# Films that contain cobalt: mean nearest-neighbour distance, surface energy and work function

Calculated values of mean nearest-neighbour distance, surface energy and work function follow for 11 films that contain cobalt. Method: LDA. Program: VASP.

<table>
<tr><th>crystal</th><th>crystal structure</th><th>film</th><th>mean nearest-neighbour distance (Å)</th><th>surface energy (J/m²)</th><th>work function (eV)</th></tr>
<tr><td>Co3Pd4(100)</td><td>C2/m</td><td>15.7 Å</td><td>2.49</td><td>2.180</td><td>5.131</td></tr>
<tr><td>CoAg(11-20)</td><td>WC type</td><td>6.6 Å</td><td>2.40</td><td>1.433</td><td>4.704</td></tr>
<tr><td>Al5Co2(001)</td><td>C2/m</td><td>11.9 Å</td><td>2.40</td><td>1.368</td><td>4.087</td></tr>
<tr><td>CoAgSb2(10-10)</td><td>P-3m1</td><td>10.4 Å</td><td>2.54</td><td>0.940</td><td>4.675</td></tr>
<tr><td>FeCoNi(010)</td><td>Imm2</td><td>8.7 Å</td><td>2.39</td><td>3.049</td><td>5.101</td></tr>
<tr><td>MnCo2Si(110)</td><td>Heusler</td><td>5.8 Å</td><td>2.33</td><td>2.541</td><td>5.074</td></tr>
<tr><td>Co2NiSi6(10-10)</td><td>P-3m1</td><td>13.0 Å</td><td>2.26</td><td>2.246</td><td>5.110</td></tr>
<tr><td>Co3NiSi2(010)</td><td>P2_1/m</td><td>5.5 Å</td><td>2.28</td><td>2.806</td><td>5.220</td></tr>
<tr><td>Fe2CoNi(110)</td><td>P4/mmm</td><td>5.1 Å</td><td>2.39</td><td>3.159</td><td>5.157</td></tr>
<tr><td>CoSn(10-10)</td><td>P6/mmm</td><td>14.9 Å</td><td>2.52</td><td>1.779</td><td>4.601</td></tr>
<tr><td>CoCuAg(110)</td><td>I4mm</td><td>7.4 Å</td><td>2.41</td><td>1.738</td><td>4.861</td></tr>
</table>

The work function of Co3NiSi2(010) is the largest in the set (5.220 eV). The work function of Al5Co2(001) is the smallest (4.087 eV). The trend is positive. Crystals whose work function is larger usually show a higher surface energy. Co3Pd4(100) and FeCoNi(010) go against this. Co3Pd4(100) has the larger work function (5.131 eV against 5.101 eV), yet its surface energy is lower: 2.180 J/m² against 3.049 J/m². CoAg(11-20) and CoSn(10-10) are another exception. CoAg(11-20) has the larger work function (4.704 eV against 4.601 eV), but its surface energy is lower (1.433 J/m² against 1.779 J/m²).